## Computed mean nearest-neighbour distance, effective hole mass and band gap for a set of crystals that contain strontium

Listed below are 10 crystals that contain strontium together with their mean nearest-neighbour distance, effective hole mass and band gap. Each value comes from a calculation with HSE06 in the unnamed plane-wave code.

| crystal | structure | mean nearest-neighbour distance (Å) | hole mass (mₑ) | band gap (eV) |
|---|---|---|---|---|
| Ba2Na4SrCaBi4 | C2/m | 3.23 | 0.1 | 0.51 |
| Ba4SrO5 | I4/m | 2.66 | 0.9 | 3.47 |
| BaSr3O4 | Pm-3m | 2.63 | 0.8 | 3.92 |
| Sr3CaO4 | Pm-3m | 2.54 | 0.9 | 4.86 |
| Sr4CaO5 | I4/m | 2.49 | 0.9 | 4.88 |
| Sr3NiO4 | Pm-3m | 2.49 | 1.0 | 2.45 |
| SrCaGe2O6 | Pmma | 2.03 | 0.9 | 2.42 |
| SrMnTeO6 | P312 | 1.97 | 2.9 | 4.02 |
| SrNb6O16 | Amm2 | 1.95 | 2.4 | 3.22 |
| SrMnSO6 | P312 | 1.78 | 2.2 | 3.76 |

The largest effective hole mass in the table belongs to SrMnTeO6 (2.9 mₑ), and the smallest belongs to Ba2Na4SrCaBi4 (0.1 mₑ). The effective hole mass and the mean nearest-neighbour distance mostly move in opposite directions. A crystal with a larger effective hole mass usually has a smaller mean nearest-neighbour distance.

Comparing SrMnTeO6 with SrMnSO6 shows an exception. The effective hole mass of SrMnTeO6 is larger (2.9 mₑ against 2.2 mₑ), while its mean nearest-neighbour distance is larger (1.97 Å against 1.78 Å). Of the crystals in the table, 4 contain calcium. Their mean effective hole mass is 0.7 mₑ, while the remaining crystals average 1.7 mₑ.